The table lists 10 crystals that contain ruthenium together with their density, formation energy and mean nearest-neighbour distance, as calculated with rev-vdW-DF2 in VASP 6.6.1. The mean atomic mass is not a calculated result. It follows directly from the formula.

```
crystal	structure	density (g/cm³)	formation energy (eV/atom)	mean atomic mass (u)	mean nearest-neighbour distance (Å)
MgRuAs2	R3m	4.874	0.11	69	2.4129
Nb3Ru3Si2GeSn	Pm	8.006	-0.23	83	2.4802
RuPI	P-6m2	6.767	0.16	86	2.5629
Nb2CuRu	P4/mmm	9.430	-0.02	88	2.7235
FeRu2Sn	Heusler	10.570	0.03	94	2.6786
Ni3Pt2Ru3	P4mm	13.902	0.02	109	2.5991
NiRuSn8	I-4c2	7.989	-0.13	111	2.7317
CoRuSn8	I-4c2	7.983	-0.10	111	2.7144
PdRuSn8	I-4c2	8.101	-0.19	116	2.7740
PtRu5	P-6m2	14.015	0.01	117	2.6246
```

On the whole, the mean atomic mass follows the mean nearest-neighbour distance upward, although some crystals may not fit the trend. Nb2CuRu and PtRu5 go against this. The mean nearest-neighbour distance of Nb2CuRu is larger (2.7235 Å versus 2.6246 Å), but its mean atomic mass, 88 u, is lower than the 117 u of PtRu5.

Compare Nb2CuRu and CoRuSn8. Their mean nearest-neighbour distance values, 2.7235 Å and 2.7144 Å, are nearly equal, whereas their mean atomic mass values, 88 u and 111 u, are clearly apart. PdRuSn8 comes out on top for mean nearest-neighbour distance with 2.7740 Å, while MgRuAs2 sits at the bottom with 2.4129 Å.